Calculated mean nearest-neighbour distance and density of states near the Fermi level of crystals of space group R3

This table collects calculated mean nearest-neighbour distance and density of states near the Fermi level for 8 crystals of space group R3. All values come from LDA calculations carried out in GPAW 26.7.0.

| crystal | mean nearest-neighbour distance (Å) | DOS within 0.2 eV of the Fermi level (states/eV per atom) |
|---|---|---|
| SiGe7 | 2.4159 | 0.17 |
| Ge7C | 2.1690 | 0.21 |
| Ge7Sn | 2.4718 | 0.24 |
| Ni4Si3Ge | 2.3435 | 0.33 |
| Cu2GeSnO6 | 1.9399 | 0.57 |
| Ti4Si3Ge | 2.5619 | 0.71 |
| Mn3FeSi4 | 2.2433 | 1.01 |
| MnCr3Si4 | 2.2651 | 1.09 |

The values give no sign of a systematic link between the mean nearest-neighbour distance and the density of states near the Fermi level. Splitting the table gives a mean density of states near the Fermi level of 0.66 states/eV per atom for the 5 crystals that contain silicon and of 0.34 states/eV per atom for all others.